Computed mean nearest-neighbour distance and energy above the bulk of single layers that contain iodine

The following table covers 12 single layers that contain iodine and gives their mean nearest-neighbour distance and energy above the bulk as calculated with SevenNet-0+D3(BJ) in SevenNet.

```
crystal   mean nearest-neighbour distance (Å)  energy above the bulk (J/m²)
BiI3                                     3.10                          0.20
LaYGeI2                                  3.05                          0.19
SbI3                                     3.04                          0.20
CdI2                                     3.01                          0.21
SbAsI6                                   2.91                          0.22
SrIF                                     2.82                          0.26
LaBiI2O2                                 2.73                          0.32
LaYI2O2                                  2.65                          0.36
ZnI2                                     2.64                          0.21
HfIN                                     2.44                          0.33
Zn2PI                                    2.42                          0.28
CdI2O6                                   1.90                          0.83
```

In general, where the mean nearest-neighbour distance is larger, the energy above the bulk is lower. One exception is LaYI2O2 compared with Zn2PI. Its mean nearest-neighbour distance is larger (2.65 Å against 2.42 Å), while its energy above the bulk is higher (0.36 J/m² against 0.28 J/m²).

The tendency also fails for SrIF relative to ZnI2. The mean nearest-neighbour distance of SrIF is larger, at 2.82 Å against 2.64 Å, but its energy above the bulk is higher, at 0.26 J/m² against 0.21 J/m². CdI2O6 tops the table in energy above the bulk with 0.83 J/m². LaYGeI2 sits at the bottom with 0.19 J/m².